**The effective electron mass, lattice parameter a and lattice parameter b of crystals of space group P2/m**

The table below lists the effective electron mass, lattice parameter a and lattice parameter b of 12 crystals of space group P2/m. I calculated all values with LDA in CP2K.

```
crystal      electron mass (mₑ)  a (Å)   b (Å)
As4Te4SeS                  0.09   6.75  3.8969
Sc2AlGa3N6                 0.24   5.19  3.0274
Y2ScInN4                   0.25   5.69  3.3203
Al4Se3S3                   0.28   6.12  3.5351
Mg4ZnCdO6                  0.29   5.26  3.0267
Y2Sc2AlInN6                0.34   5.61  3.2540
Al2Si2TeS                  0.35   6.55  3.8219
YScGaInN4                  0.41   5.44  3.2553
Sc2AlInN4                  0.48   5.30  3.1354
AlInCu2O4                  0.57   5.37  3.0331
AlGaCu2O4                  0.57   5.01  2.8805
Y4AsClO4                   0.63   6.49  3.7674
```

Of all the crystals in the table, Y4AsClO4 has the largest effective electron mass, 0.63 mₑ. The smallest effective electron mass, 0.09 mₑ, belongs to As4Te4SeS. The lattice parameter b tells me little about the effective electron mass here. The two do not seem to be related in any clear way. With a lattice parameter b of 3.0267 Å for Mg4ZnCdO6 and 3.0331 Å for AlInCu2O4, the two are nearly alike in that respect. Their effective electron masses, 0.29 mₑ and 0.57 mₑ, are not.